For 6 sheets that contain tin, the interlayer binding energy and band gap were calculated with PBE+D3(BJ) using Quantum ESPRESSO, and the results are collected in the table below.

| crystal | form | binding energy of the two layers (J/m²) | band gap (eV) |
|---|---|---|---|
| SnO2 | parallel, O over O | 0.1926 | 2.4 |
| SnS2 | parallel, S over Sn | 0.2837 | 1.3 |
| SnSeS | turned 180°, Se over Sn | 0.3213 | 0.7 |
| SnSe2 | turned 180°, Se over Se | 0.1991 | 0.6 |
| SnTeSe | turned 180°, Te over Se | 0.2232 | 0.0 |
| SnTe2 | turned 180°, Te over Te | 0.2266 | 0.0 |

The interlayer binding energy ranges from 0.1926 J/m² for SnO2 up to 0.3213 J/m² for SnSeS. No clear relationship between the band gap and the interlayer binding energy emerges from this table.